We report the effective electron mass and band gap of 6 crystals of space group Pma2, calculated at the PBEsol level with VASP 6.6.1.

```json
[
  {"crystal": "SrPbO2", "electron mass (mₑ)": 0.2, "band gap (eV)": 1.143},
  {"crystal": "La2CuAgSe4", "electron mass (mₑ)": 0.4, "band gap (eV)": 0.953},
  {"crystal": "KAgH2O2", "electron mass (mₑ)": 0.5, "band gap (eV)": 1.186},
  {"crystal": "NaAgH2O2", "electron mass (mₑ)": 0.6, "band gap (eV)": 1.339},
  {"crystal": "Na2TeO3", "electron mass (mₑ)": 1.0, "band gap (eV)": 2.460},
  {"crystal": "LiAgH2O2", "electron mass (mₑ)": 1.1, "band gap (eV)": 1.629}
]
```

In broad terms, the band gap tends to be larger where the effective electron mass is larger. Comparing La2CuAgSe4 with SrPbO2 illustrates a departure from the trend. With an effective electron mass of 0.4 mₑ against 0.2 mₑ, La2CuAgSe4 might be expected to follow the pattern, yet its band gap of 0.953 eV is smaller than the 1.143 eV found for SrPbO2. The effective electron mass declines consistently through LiAgH2O2 1.1 mₑ, NaAgH2O2 0.6 mₑ, KAgH2O2 0.5 mₑ, a sequence in which only one element changes, down a single group. Band gaps from PBEsol are usually underestimated in comparison with measurement. Calculations of this sort leave open whether every crystal here can be made, and some remain purely theoretical.